Listed: ionisation energy and mean nearest-neighbour distance of 11 films that contain hafnium, computed with PBEsol in VASP.

```json
[
  {"crystal": "HfSiO4(110)", "crystal structure": "I4_1/amd", "film": "9.3 Å", "ionisation energy (eV)": 7.92, "mean nearest-neighbour distance (Å)": 1.7175},
  {"crystal": "ZrHfO4(010)", "crystal structure": "P2_1/c", "film": "9.7 Å", "ionisation energy (eV)": 7.67, "mean nearest-neighbour distance (Å)": 1.9986},
  {"crystal": "CaHfO2F2(11-20)", "crystal structure": "R3m", "film": "5.5 Å", "ionisation energy (eV)": 7.21, "mean nearest-neighbour distance (Å)": 2.0458},
  {"crystal": "Sr2HfTiO6(100)", "crystal structure": "I4/m", "film": "8.4 Å", "ionisation energy (eV)": 6.15, "mean nearest-neighbour distance (Å)": 2.0375},
  {"crystal": "HfTiO4(100)", "crystal structure": "C2/m", "film": "10.0 Å", "ionisation energy (eV)": 6.06, "mean nearest-neighbour distance (Å)": 1.9630},
  {"crystal": "HfTeO(11-20)", "crystal structure": "P3m1", "film": "3.5 Å", "ionisation energy (eV)": 5.95, "mean nearest-neighbour distance (Å)": 2.2005},
  {"crystal": "Hf3Se2O4(101)", "crystal structure": "–", "film": "9 Å, Se at the surface", "ionisation energy (eV)": 5.83, "mean nearest-neighbour distance (Å)": 2.2678},
  {"crystal": "Hf3Sn2O10(100)", "crystal structure": "–", "film": "9 Å, Sn at the surface", "ionisation energy (eV)": 5.54, "mean nearest-neighbour distance (Å)": 2.0715},
  {"crystal": "Sr2ZrHfO6(100)", "crystal structure": "I4/m", "film": "5.7 Å", "ionisation energy (eV)": 5.32, "mean nearest-neighbour distance (Å)": 2.0801},
  {"crystal": "HfNiSi(110)", "crystal structure": "half-Heusler", "film": "8.1 Å", "ionisation energy (eV)": 4.04, "mean nearest-neighbour distance (Å)": 2.3832},
  {"crystal": "Sr2ZrHfN4(010)", "crystal structure": "C2/m", "film": "6.7 Å", "ionisation energy (eV)": 2.73, "mean nearest-neighbour distance (Å)": 2.1680}
]
```

Where the ionisation energy is higher, the mean nearest-neighbour distance is usually smaller. Compare CaHfO2F2(11-20) (ionisation energy 7.21 eV, mean nearest-neighbour distance 2.0458 Å) with HfTiO4(100) (ionisation energy 6.06 eV, mean nearest-neighbour distance 1.9630 Å). CaHfO2F2(11-20) has the higher ionisation energy, yet the larger mean nearest-neighbour distance. The tendency is also broken by HfTeO(11-20) and Hf3Sn2O10(100). The ionisation energy of HfTeO(11-20) is higher than that of Hf3Sn2O10(100) (5.95 eV compared with 5.54 eV), yet HfTeO(11-20) shows a larger mean nearest-neighbour distance (2.2005 Å compared with 2.0715 Å). Of all entries, HfNiSi(110) has the largest mean nearest-neighbour distance (2.3832 Å) and HfSiO4(110) the smallest (1.7175 Å).